# Crystals of space group P6/mmm, calculated volume per atom, elastic constant C13 and lattice parameter c

Using the chgnet package with CHGNet 0.3.0, we computed the volume per atom, elastic constant C13 and lattice parameter c of 7 crystals of space group P6/mmm. The table gives the values. The mean atomic mass needed no calculation beyond the formula.

| crystal | volume per atom (Å³) | C13 (GPa) | c (Å) | mean atomic mass (u) |
|---|---|---|---|---|
| CrB2 | 7.5 | 115 | 2.888 | 24.5 |
| NbB2 | 9.4 | 265 | 3.398 | 38.2 |
| CaNi5 | 13.6 | 103 | 3.937 | 55.6 |
| CaCu5 | 15.1 | 66 | 4.025 | 59.6 |
| CaZn5 | 17.9 | 53 | 4.225 | 61.2 |
| Zr | 23.2 | 80 | 3.059 | 91.2 |
| CaPd5 | 18.6 | 84 | 4.479 | 95.4 |

There was a general trend in the table for the volume per atom to be smaller when the elastic constant C13 was higher. An exception to this was found in Zr compared with CaZn5: 80 GPa against 53 GPa for the elastic constant C13, which is higher for Zr, but 23.2 Å³ against 17.9 Å³ for the volume per atom, which is larger for Zr.

We saw the same kind of deviation for CaPd5 and CaCu5. Here CaPd5 showed the higher elastic constant C13 (84 GPa, compared with 66 GPa for CaCu5), but the volume per atom computed for CaPd5, 18.6 Å³, was larger than the 15.1 Å³ computed for CaCu5. The 4 crystals that contain calcium had a mean elastic constant C13 of 76 GPa, the others one of 153 GPa. The elastic constant C13 ranged from 53 GPa for CaZn5 to 265 GPa for NbB2.